## Calculated minimum direct gaps of crystals that contain tin

The following table gathers 14 crystals that contain tin, together with their minimum direct gaps as calculated at the revTPSS level in VASP 6.6.1. Before these calculations, all structures were relaxed with a different method, rev-vdW-DF2. The mean atomic mass is included for comparison. It follows from the formula rather than from any calculation.

```
crystal            minimum direct gap (eV)  mean atomic mass (u)
ZnSnSeS (P-6m2)                       1.50                  73.8
MgSn2Se3 (P4/nmm)                     0.66                  83.1
Na2HfSnO4 (Cm)                        0.74                  50.9
MgSn2O3 (P4/nmm)                      1.61                  51.6
SnSe (Pnma)                           0.73                  98.8
SnBiSbTe4 (R3m)                       0.28                 137.1
Sn8Te2Se3S3 (Pm)                      0.54                  96.1
Sn2SeS (Pmc2_1)                       0.84                  87.1
MgSn2S3 (P4/nmm)                      0.76                  59.7
Ge3SnSe3S (Pm)                        0.93                  75.7
Ge4SnTe4S (R3m)                       0.59                  95.2
W3SnSeS7 (P3m1)                       0.95                  81.1
MgSn3O4 (P4mm)                        1.75                  55.6
MgSnO2 (P4mm)                         1.76                  43.8
```

As for the minimum direct gap, the two ends of the range are marked by MgSnO2 with 1.76 eV and by SnBiSbTe4 with 0.28 eV. There is a general tendency in the table for the mean atomic mass to decrease as the minimum direct gap increases. Contrary to this tendency, ZnSnSeS has a larger minimum direct gap than Na2HfSnO4 (1.50 eV against 0.74 eV), while its mean atomic mass is higher (73.8 u against 50.9 u). Another counterexample is found in W3SnSeS7 and MgSn2S3, since W3SnSeS7 has the larger minimum direct gap of the two (0.95 eV, compared with 0.76 eV for MgSn2S3) and yet its mean atomic mass, 81.1 u, is higher than the 59.7 u of MgSn2S3.